Density of states near the Fermi level, change in volume per atom and distance to the site's neighbours of point defects in crystals that contain tin

For 9 point defects in crystals that contain tin, the density of states near the Fermi level, change in volume per atom and distance to the site's neighbours given below were obtained from LDA calculations performed with the unnamed plane-wave code.

```
crystal	crystal structure	defect	DOS within 0.4 eV of the Fermi level (states/eV per atom)	change in volume (%)	mean distance to neighbours (Å)
Si3Ge4Sn	P3m1	Bi-doped, cell of 32 atoms	0.17	2.07	2.75
PtSn2	fluorite	Pb-doped, cell of 24 atoms	0.36	0.66	2.86
SiSn	Cm	Al-doped, cell of 32 atoms	0.13	0.29	2.59
GeSn	zinc blende	6.25% In	0.12	-0.17	2.59
Si5Sn	P-3m1	2.5% P	0.13	-0.24	2.37
Cu3Ag3Sn2	Pmm2	Pd-doped, −0.75% biaxial strain in the (100) plane, cell of 32 atoms	0.26	-0.38	2.77
Cu2AgSn	P2_1/m	12.5% Fe	0.41	-0.49	2.70
SiGe2Sn	P3m1	12.5% As, +2% biaxial strain in the (0001) plane	0.22	-0.54	2.60
GeSn3	P2/m	8.33% Ga	0.19	-3.11	2.57
```

Among the crystals considered, Cu2AgSn with 12.5% Fe has the highest density of states near the Fermi level (0.41 states/eV per atom) and GeSn with 6.25% In the lowest (0.12 states/eV per atom). There is a tendency for the distance to the site's neighbours to increase along with the density of states near the Fermi level: crystals with a higher density of states near the Fermi level mostly have a larger distance to the site's neighbours. An exception is Cu2AgSn with 12.5% Fe: its density of states near the Fermi level (0.41 states/eV per atom) is higher than that of Pd-doped Cu3Ag3Sn2 (0.26 states/eV per atom), yet its distance to the site's neighbours (2.70 Å) is smaller than that of Pd-doped Cu3Ag3Sn2 (2.77 Å). The trend is also broken by SiGe2Sn with 12.5% As relative to Bi-doped Si3Ge4Sn: despite a higher density of states near the Fermi level (0.22 states/eV per atom versus 0.17 states/eV per atom), SiGe2Sn with 12.5% As shows a distance to the site's neighbours of 2.60 Å, which is smaller than the 2.75 Å of Bi-doped Si3Ge4Sn. For the 4 crystals that contain silicon, the mean density of states near the Fermi level amounts to 0.16 states/eV per atom. The remaining crystals average 0.27 states/eV per atom.